### A table of band gaps for crystals that contain aluminium

The 8 crystals that contain aluminium in the table were treated with PBE in SIESTA, and their band gaps are given as calculated. All structures were first relaxed with PBEsol and then used for these calculations. The column of mean atomic mass is fixed by the composition and does not depend on the calculations.

| crystal | structure | band gap (eV) | mean atomic mass (u) |
|---|---|---|---|
| Hf3Al2W3C4 | P3m1 | 0.00 | 99 |
| AlCoAg2 | P3m1 | 0.00 | 75 |
| Al2CoIr | P4/mmm | 0.00 | 76 |
| Al3Rh2Ir | C2/m | 0.00 | 80 |
| LiLu4AlS8 | F-43m | 1.04 | 71 |
| AlInCdO4 | R3m | 1.07 | 45 |
| NbAlSi2O8 | I-4m2 | 3.09 | 25 |
| Al3InO6 | R32 | 3.72 | 29 |

Of the crystals listed, 3 contain oxygen. Their band gap averages 2.63 eV, that of the others 0.21 eV. Crystals with a higher mean atomic mass tend to have a smaller band gap. Al3InO6 is an exception: its mean atomic mass is higher than that of NbAlSi2O8 (29 u against 25 u), yet its band gap is larger (3.72 eV against 3.09 eV). Measured band gaps are usually larger than those obtained with PBE. These calculations say nothing about whether each crystal can be made. Some of them exist only on paper.